Calculated bulk modulus, shear modulus, elastic constant C11 and minimum optical phonon frequency of crystals of space group R-3m

Calculations with PET-OMAD-S in UPET 0.3.1 provided the bulk modulus, shear modulus, elastic constant C11 and minimum optical phonon frequency of 15 crystals of space group R-3m, which are summarized in the table below.

```
crystal	bulk modulus (GPa)	shear modulus (GPa)	C11 (GPa)	min. optical phonon at Γ (cm⁻¹)
K5Br2Cl3	17.69	8.8	28.8	38
SrHgO2	60.33	15.7	74.8	92
Ca4Au2PbBi	40.94	17.0	70.6	32
In2TeS	52.30	17.5	75.8	77
RbLaS2	32.70	18.0	63.1	69
SnPbSe2	46.40	22.2	75.9	35
RbScSe2	42.12	25.0	75.3	75
Co2PF	184.24	35.8	257.9	-59
GaIn3Cd2O8	142.28	39.1	210.0	85
Al4CuIr	108.42	42.8	164.9	96
ZrTaGe2	137.48	57.0	212.2	120
YSc3P4	91.06	62.3	168.6	112
KLaO2	97.87	69.8	207.6	106
ScGaN2	219.25	97.5	424.5	147
YZrN2	191.20	142.2	372.9	161
```

- Of all entries, Co2PF shows the lowest minimum optical phonon frequency, -59 cm⁻¹, and YZrN2 the highest, 161 cm⁻¹.
- The minimum optical phonon frequency and the shear modulus tend to rise together: a higher minimum optical phonon frequency usually comes with a higher shear modulus.
- An exception is found in SrHgO2 and Co2PF. The minimum optical phonon frequency is 92 cm⁻¹ for SrHgO2 and -59 cm⁻¹ for Co2PF, so SrHgO2 has the higher minimum optical phonon frequency, while its shear modulus, 15.7 GPa, is lower than that of Co2PF, 35.8 GPa.

When reading the phonon table, treat each negative frequency as an imaginary one. A structure with an imaginary frequency is not stable in this form.